**Table of maximum atomic spin moment, maximum gap near the Fermi level and substitution energy for palladium-doped crystals**

The table below gives the maximum atomic spin moment, maximum gap near the Fermi level and substitution energy of 11 palladium-doped crystals, calculated with r2SCAN in VASP.

```
crystal,crystal structure,defect,max. spin moment of an atom (μB),max. gap near the Fermi level (eV),substitution energy (eV)
Ag2O3,Fdd2,"Pd-doped, cell of 30 atoms",0.56,0.288,-0.6
CdSe,wurtzite,"Pd-doped, cell of 36 atoms",0.90,0.205,2.4
CdS,zinc blende,"Pd-doped, cell of 32 atoms",0.95,0.596,2.6
ZnS,zinc blende,"Pd-doped, cell of 32 atoms",0.92,1.730,2.9
In2O3,R-3c,"Pd-doped, cell of 30 atoms",0.63,1.374,4.3
ZnO,zinc blende,"Pd-doped, cell of 32 atoms",1.22,0.828,4.5
LiNbO3,R3c,"Pd-doped, cell of 70 atoms",0.80,1.031,5.5
LiTaO3,R3c,"Pd-doped, cell of 40 atoms",0.78,1.124,5.6
LaAlO3,R-3c,"Pd-doped, cell of 40 atoms",0.65,1.778,8.8
CaF2,fluorite,"Pd-doped, cell of 24 atoms",1.60,3.496,9.1
Ta2O5,Cmmm,"Pd-doped, cell of 28 atoms",0.26,1.021,11.7
```

Within this set of crystals, the maximum atomic spin moment cannot be read off from the maximum gap near the Fermi level. Of the crystals listed, 7 contain oxygen. Their mean maximum atomic spin moment is 0.70 μB, compared with 1.09 μB for the others. Only neutral defects are included, and their energies are stated relative to the pure elements as the source and sink of atoms.